# Crystals of space group R3m that contain oxygen: band gap and mean nearest-neighbour distance

Below are the band gap and mean nearest-neighbour distance of 8 crystals of space group R3m that contain oxygen, each obtained from a PBEsol calculation in the unnamed plane-wave code.

\begin{tabular}{lrr}
\hline
crystal & band gap (eV) & mean nearest-neighbour distance (Å) \\
\hline
KLiNb2O6 & 2.481 & 1.9801 \\
CdO & 0.000 & 2.1842 \\
Hf3CO8 & 3.601 & 1.6876 \\
Si3GeO8 & 4.744 & 1.6162 \\
PrYO2F2 & 0.000 & 2.3203 \\
AlGaCO & 0.000 & 1.9299 \\
GaInCdO4 & 0.669 & 2.0368 \\
CaZn3O4 & 0.999 & 1.9853 \\
\hline
\end{tabular}

Si3GeO8 sits at the bottom in mean nearest-neighbour distance with 1.6162 Å. PrYO2F2 sits at the top with 2.3203 Å. A larger band gap mostly goes with a smaller mean nearest-neighbour distance in this table. GaInCdO4 has a larger band gap than AlGaCO (0.669 eV against 0.000 eV). Its mean nearest-neighbour distance is nevertheless larger: 2.0368 Å against 1.9299 Å.